### Effective electron mass, effective hole mass and minimum direct gap for crystals that contain boron

We calculated the effective electron mass, effective hole mass and minimum direct gap of 12 crystals that contain boron at the GFN1-xTB level with tblite. The values are listed in the table below.

| crystal | electron mass (mₑ) | hole mass (mₑ) | minimum direct gap (eV) |
|---|---|---|---|
| GaB4N5 (R3m) | 2.86 | 2.777 | 0.8 |
| AlB4P2N3 (Cm) | 1.27 | 1.160 | 1.3 |
| AlB5N6 (R3) | 2.09 | 1.042 | 5.2 |
| B2PN (Cmm2) | 0.79 | 0.494 | 1.2 |
| AlB3P2N2 (Cm) | 0.32 | 0.372 | 0.8 |
| B2PN (P3m1) | 0.74 | 0.366 | 1.2 |
| B6AsN5 (P-62m) | 0.33 | 0.310 | 0.7 |
| B6P5N (Cm) | 0.72 | 0.301 | 2.5 |
| BAs (wurtzite) | 0.51 | 0.263 | 2.6 |
| B3As2P (Imm2) | 0.37 | 0.212 | 2.4 |
| B5As4P (R3m) | 0.38 | 0.206 | 2.7 |
| BAs (zinc blende) | 0.35 | 0.203 | 3.5 |

The values of effective electron mass span the interval between 0.32 mₑ, for AlB3P2N2, and 2.86 mₑ, for GaB4N5. As a rule, though not in every case, the effective hole mass is larger for crystals whose effective electron mass is larger.

A comparison of BAs (wurtzite) and AlB3P2N2 runs against this tendency. BAs (wurtzite) has the larger effective electron mass of the two (0.51 mₑ against 0.32 mₑ), while its effective hole mass (0.263 mₑ) is smaller than that of AlB3P2N2 (0.372 mₑ). The same departure from the trend is seen for B5As4P and B6AsN5: the effective electron mass is larger for B5As4P (0.38 mₑ) than for B6AsN5 (0.33 mₑ), but the effective hole mass of B5As4P (0.206 mₑ) is smaller than that of B6AsN5 (0.310 mₑ). The mean effective electron mass is 0.39 mₑ for the 5 crystals that contain arsenic and 1.26 mₑ for those that do not.